This table holds 7 crystals that contain beryllium. Its columns give the density and mean nearest-neighbour distance. All values came from PBEsol+U calculations in VASP.

| crystal | density (g/cm³) | mean nearest-neighbour distance (Å) |
|---|---|---|
| BeCd3Se2S2 (P3m1) | 4.99 | 2.42 |
| Be4CdSe4S (Imm2) | 4.51 | 2.24 |
| Be3HgO4 (I-42m) | 6.73 | 1.75 |
| Be3CdO4 (I-42m) | 4.83 | 1.74 |
| CaBe3O4 (I-42m) | 3.15 | 1.74 |
| MgBe3O4 (I-42m) | 3.00 | 1.70 |
| Be3CoO4 (I-42m) | 3.92 | 1.70 |

We saw a tendency in the table. Where the mean nearest-neighbour distance was larger, the density was mostly higher too. BeCd3Se2S2 went against this. Its mean nearest-neighbour distance was larger than that of Be3HgO4 (2.42 Å against 1.75 Å). Yet its density was lower: 4.99 g/cm³ against 6.73 g/cm³. The density was highest for Be3HgO4 (6.73 g/cm³) and lowest for MgBe3O4 (3.00 g/cm³).